Crystals of space group Pm, density and minimum optical phonon frequency

Below are density and minimum optical phonon frequency of 13 crystals of space group Pm, calculated with SevenNet-l3i5 using SevenNet. Only the mean atomic mass is not a calculated value. It follows from the formula.

| crystal | density (g/cm³) | mean atomic mass (u) | min. optical phonon at Γ (cm⁻¹) |
|---|---|---|---|
| ZrSi5N8 | 3.46 | 24.55 | 48 |
| Ti7NiSi8 | 4.40 | 38.65 | 104 |
| AlCoCu | 6.83 | 49.82 | -100 |
| BaCaHf2O6 | 7.23 | 63.04 | 55 |
| CoNi2AuSi4 | 7.55 | 60.70 | 63 |
| NiPd2IrSi4 | 8.37 | 72.01 | 57 |
| Pd4SiGe3 | 8.55 | 83.96 | 63 |
| Co3PtSiGe3 | 9.27 | 77.23 | 86 |
| PtRu3SiGe3 | 10.23 | 93.03 | 74 |
| Ni3Pd2PtSi2 | 10.23 | 80.02 | 90 |
| CoPtIr2Si4 | 11.03 | 93.85 | 51 |
| PdPtSi | 12.44 | 109.86 | 44 |
| NbPt4W6Mo | 17.83 | 172.68 | 45 |

At 104 cm⁻¹, the minimum optical phonon frequency of Ti7NiSi8 is the highest here. The minimum optical phonon frequency of AlCoCu, -100 cm⁻¹, is the lowest. Sorting by the minimum optical phonon frequency does not sort the mean atomic mass in any clear way.

The negative values here mark imaginary phonon frequencies, and those mean the structure isn't stable in this form.